**Table of maximum atomic spin moment and minimum direct gap for crystals that contain oxygen**

I used CP2K with LDA to calculate the maximum atomic spin moment and minimum direct gap of 6 crystals that contain oxygen, and the table lists the results. The structures used here had previously been relaxed with PBEsol. The mean atomic mass follows directly from the formula and does not depend on the calculations.

| crystal | mean atomic mass (u) | max. spin moment of an atom (μB) | minimum direct gap (eV) |
|---|---|---|---|
| AlFeO3 (R32) | 26.2 | 3.837 | 0.91 |
| MgCr2O4 (I4_1/amd) | 27.5 | 2.901 | 1.22 |
| TiMnO3 (R3c) | 30.2 | 4.447 | 0.90 |
| Cr2O3 (R-3c) | 30.4 | 2.689 | 1.39 |
| ZnCr2O4 (I4_1/amd) | 33.3 | 2.887 | 1.12 |
| BiFeO3 (R3c) | 62.6 | 3.808 | 0.97 |

The maximum atomic spin moment is largest for TiMnO3 and smallest for Cr2O3, with values of 4.447 μB and 2.689 μB. As a tendency, the minimum direct gap and the maximum atomic spin moment run in opposite directions: the crystals whose minimum direct gap is larger mostly have a maximum atomic spin moment that is smaller. MgCr2O4 does not fit this tendency: its minimum direct gap is larger than that of ZnCr2O4 (1.22 eV against 1.12 eV), yet its maximum atomic spin moment is larger (2.901 μB against 2.887 μB). The mean maximum atomic spin moment is 2.826 μB for the 3 crystals that contain chromium and 4.031 μB for the others.